Mean nearest-neighbour distance, work function and surface energy of films that contain osmium

This table contains 7 films that contain osmium with their mean nearest-neighbour distance, work function and surface energy, calculated with r2SCAN in VASP 6.6.1.

| crystal | crystal structure | film | mean nearest-neighbour distance (Å) | work function (eV) | surface energy (J/m²) |
|---|---|---|---|---|---|
| OsSi(001) | P2_13 | 9.6 Å | 2.3697 | 4.9 | 2.92 |
| ZrOs2(10-10) | P6_3/mmc | 13.4 Å | 2.6506 | 3.9 | 2.92 |
| OsS2(100) | Pnnm | 4.5 Å | 2.1957 | 5.1 | 2.28 |
| YOs2(10-10) | P6_3/mmc | 13.6 Å | 2.6851 | 3.1 | 2.24 |
| LaOs2Si2(100) | I4/mmm | 4.2 Å | 2.5318 | 4.1 | 2.21 |
| OsSb2(100) | Pnnm | 6.0 Å | 2.5520 | 4.7 | 1.98 |
| Cd3Os4Si3(100) | C2/m | 7.0 Å | 2.5148 | 3.9 | 1.38 |

Work function: maximum 5.1 eV for OsS2(100), minimum 3.1 eV for YOs2(10-10). In most cases, the larger the work function, the smaller the mean nearest-neighbour distance. OsSb2(100) departs from the tendency relative to Cd3Os4Si3(100): work function 4.7 eV against 3.9 eV, mean nearest-neighbour distance 2.5520 Å against 2.5148 Å. Its mean nearest-neighbour distance is thus larger although its work function is larger.